Table of defect formation energy, maximum shift of a host atom and outward shift of the neighbours for point defects in crystals that contain nitrogen

Listed here are 13 point defects in crystals that contain nitrogen together with their defect formation energy, maximum shift of a host atom and outward shift of the neighbours, each obtained from a PBEsol calculation in VASP 6.6.1.

| crystal | crystal structure | defect | defect formation energy (eV) | max. shift of a host atom (Å) | mean outward shift of neighbours (Å) |
|---|---|---|---|---|---|
| MgCN2 | R-3m | Mg vacancy, cell of 31 atoms | 6.81 | 0.17 | 0.162 |
| AlIn2N3 | P3m1 | In vacancy (site 1 of 2), cell of 23 atoms | 6.53 | 0.21 | 0.140 |
| Al3Ga2In3N8 | P3m1 | Al-on-Ga antisite (site 2 of 2), cell of 48 atoms | −1.70 | 0.05 | −0.046 |
| Ga5InN6 | Cm | In-on-Ga antisite (site 5 of 5), cell of 36 atoms | 1.55 | 0.17 | 0.154 |
| Zr5CN4 | R-3m | Zr vacancy (site 1 of 3), cell of 29 atoms | 3.96 | 0.12 | 0.108 |
| ZrHf4N5 | R3m | Hf vacancy (site 1 of 4), cell of 29 atoms | 3.35 | 0.28 | 0.269 |
| Hf5CN4 | I4/m | Hf vacancy (next to 2 C and 4 N), cell of 29 atoms | 3.82 | 0.12 | 0.092 |
| HfTiN2 | P4/mmm | Hf vacancy, cell of 31 atoms | 3.75 | 0.10 | 0.017 |
| ScGaIn2N4 | P3m1 | Sc vacancy, cell of 31 atoms | 9.93 | 0.22 | 0.209 |
| AlBN2 | P-4m2 | Al vacancy, cell of 63 atoms | 7.02 | 0.14 | 0.035 |
| Al2GaInN4 | Pm | In-on-Ga antisite, cell of 32 atoms | 1.67 | 0.16 | 0.154 |
| TaNb7N8 | Fmm2 | Nb vacancy (site 1 of 4), cell of 31 atoms | 3.87 | 0.14 | 0.098 |
| ZrTiNbN3 | Imm2 | Ti vacancy, cell of 29 atoms | 2.83 | 0.13 | 0.099 |

Where the outward shift of the neighbours is larger, the maximum shift of a host atom is mostly larger as well. For the Zr vacancy in Zr5CN4 (outward shift of the neighbours 0.108 Å, maximum shift of a host atom 0.12 Å) and the Al vacancy in AlBN2 (outward shift of the neighbours 0.035 Å, maximum shift of a host atom 0.14 Å), the tendency fails: the larger outward shift of the neighbours belongs to the Zr vacancy in Zr5CN4, yet its maximum shift of a host atom is smaller. Each defect is taken as neutral, and its energy is computed for atoms exchanged with the pure elements.